# Crystals that contain iron and their calculated density and mean nearest-neighbour distance

The table lists the density and mean nearest-neighbour distance of 10 crystals that contain iron, as calculated with SevenNet-l3i5 in SevenNet. The mean atomic mass follows from the chemical formula alone and is not a result of the calculations.

\begin{tabular}{lrrr}
\hline
crystal & density (g/cm³) & mean atomic mass (u) & mean nearest-neighbour distance (Å) \\
\hline
MnFe2Pd4Pt5 (Pmm2) & 14.46 & 130.64 & 2.7451 \\
GaFe2Ag4Si (R-3m) & 8.15 & 80.12 & 2.7454 \\
SrFe2As2 (I4/mmm) & 6.32 & 69.83 & 2.5117 \\
BaFe2S3 (Cmcm) & 4.72 & 57.53 & 2.3484 \\
VMnFe4 (P-6m2) & 7.88 & 54.88 & 2.3514 \\
ScFe5 (P6/mmm) & 6.75 & 54.03 & 2.4769 \\
Fe2SnPbO6 (R3) & 7.06 & 53.36 & 2.0555 \\
Sr3Fe2CuO6 (P4/mmm) & 5.26 & 44.51 & 2.1681 \\
BaCaFe2O6 (P4/mmm) & 5.24 & 38.51 & 2.1105 \\
AlFeO3 (R-3) & 4.51 & 26.16 & 1.9079 \\
\hline
\end{tabular}

The mean atomic mass broadly follows the mean nearest-neighbour distance: where the mean nearest-neighbour distance is larger, the mean atomic mass is mostly higher too. The tendency does not hold for every pair. For ScFe5, the mean nearest-neighbour distance is larger than for BaFe2S3 (2.4769 Å and 2.3484 Å), but the mean atomic mass is lower (54.03 u and 57.53 u). For MnFe2Pd4Pt5 and GaFe2Ag4Si, the mean nearest-neighbour distance is nearly equal (2.7451 Å and 2.7454 Å), while the mean atomic mass differs markedly (130.64 u and 80.12 u).